Calculations with PBEsol+D3 in GPAW gave the minimum direct gap, energy above the bulk and mean nearest-neighbour distance shown here for 6 sheets that contain selenium.

| crystal | form | minimum direct gap (eV) | energy above the bulk (J/m²) | mean nearest-neighbour distance (Å) |
|---|---|---|---|---|
| BiSbTe2Se | 2 layers | 0.4 | 0.554 | 2.96 |
| SnSe2 | single layer | 1.1 | 0.381 | 2.70 |
| GaTlTeSe | single layer | 1.5 | 0.414 | 2.63 |
| SnSeS | single layer | 1.4 | 0.355 | 2.62 |
| Ga2TeSe | single layer | 1.3 | 0.329 | 2.49 |
| Al2SeS | 3 layers | 2.4 | 0.292 | 2.38 |

The energy above the bulk is highest for BiSbTe2Se (0.554 J/m²) and lowest for Al2SeS (0.292 J/m²). Where the mean nearest-neighbour distance is larger, the energy above the bulk is mostly higher as well. The tendency does not hold in every case. Compare SnSe2 and GaTlTeSe: the former has the larger mean nearest-neighbour distance (2.70 Å against 2.63 Å), but its energy above the bulk is lower (0.381 J/m² against 0.414 J/m²). Among the 3 crystals that contain tellurium, the energy above the bulk averages 0.432 J/m². The other crystals average 0.343 J/m².